Substitution energy and change in volume per atom for a set of lead-doped crystals that contain sulfur

Values of substitution energy and change in volume per atom were computed with rVV10 in the unnamed code for 6 lead-doped crystals that contain sulfur. They are listed below.

```
crystal     crystal structure                      defect  substitution energy (eV)  change in volume (%)
Sb2S3                    Pnma  Pb-doped, cell of 40 atoms                       0.2                  0.12
GeSb4Te6S               P-3m1  Pb-doped, cell of 36 atoms                      −0.2                  0.13
Bi4Se3S3                   Pm  Pb-doped, cell of 40 atoms                       0.5                  0.20
Hf2SnSe3S3               P3m1  Pb-doped, cell of 36 atoms                       1.1                  0.88
GaIn3Se3S                P3m1  Pb-doped, cell of 32 atoms                       1.1                  2.37
WS2                  P6_3/mmc  Pb-doped, cell of 24 atoms                       6.3                  5.27
```

The largest change in volume per atom in the table is that of Pb-doped WS2, 5.27 %, and the smallest is that of Pb-doped Sb2S3, 0.12 %. For most crystals in the table, a higher substitution energy corresponds to a larger change in volume per atom. The trend is broken by Pb-doped Sb2S3 and Pb-doped GeSb4Te6S. With 0.2 eV, Pb-doped Sb2S3 has a higher substitution energy than Pb-doped GeSb4Te6S with −0.2 eV, but the change in volume per atom of Pb-doped Sb2S3 (0.12 %) is smaller than that of Pb-doped GeSb4Te6S (0.13 %). The energies listed are for neutral defects, where atoms are exchanged with the pure elements.